Using VASP 6.6.1 with HSEsol, we calculated the band gaps of 11 crystals of two elements. The table summarizes the values. Before these calculations, the structures were relaxed with r2SCAN+rVV10. Unlike the other columns, the mean atomic mass comes from the formula alone, not from the calculations.

| crystal | structure | mean atomic mass (u) | band gap (eV) |
|---|---|---|---|
| Se2C | rutile | 56.7 | 2.9 |
| PbS | rock salt | 119.6 | 0.7 |
| MgSi2 | rutile | 26.8 | 0.0 |
| SnSe | P4/nmm | 98.8 | 0.4 |
| GeO | P4/nmm | 44.3 | 1.4 |
| Te2C | Pa-3 | 89.1 | 1.8 |
| PbSe | Cmcm | 143.1 | 1.3 |
| Te2C | CdI2 type | 89.1 | 0.0 |
| SnC | P6_3/mmc | 65.4 | 0.5 |
| SnS | Cmcm | 75.4 | 0.5 |
| FeCl3 | R-3 | 40.5 | 2.6 |

There is no clear connection between the band gap and the mean atomic mass of these crystals.